For 11 point defects in crystals that contain germanium, we calculated the distance to the site's neighbours and change in volume per atom with r2SCAN, running VASP 6.6.1. Here is what came out.

| crystal | crystal structure | defect | mean distance to neighbours (Å) | change in volume (%) |
|---|---|---|---|---|
| Mg2SiGeN4 | Pc | S-doped, cell of 32 atoms | 2.30 | 4.6 |
| Si5Ge2 | R-3m | 8.33% Ga | 2.40 | 0.0 |
| Si7Ge9 | P3m1 | As-doped, cell of 48 atoms | 2.46 | 0.2 |
| Si3Ge3N8 | Pm | Ga-doped, cell of 28 atoms | 1.87 | 1.0 |
| Si8GeC7 | Pm | 14.3% B | 2.00 | 2.5 |
| BaGaGeH | Cm | 25% La, +4.5% biaxial strain in the (11-20) plane | 2.41 | -1.3 |
| Si4Ge3Sn3 | R3m | 25% P | 2.50 | 0.3 |
| Hf2Ge | I4/mcm | 25% Zr | 3.21 | 1.2 |
| LaCu2Ge2 | I4/mmm | 25% Al | 2.48 | 0.8 |
| Ga5GeSn2 | P3m1 | 20% As | 2.87 | 1.0 |
| Ge5Sn3 | Pm | 16.7% Sb | 2.73 | 1.6 |

Put side by side, the change in volume per atom and distance to the site's neighbours values show no clear pattern. None of the other crystals reaches the change in volume per atom of S-doped Mg2SiGeN4, which is 4.6 %, and none goes below that of BaGaGeH with 25% La, which is -1.3 %.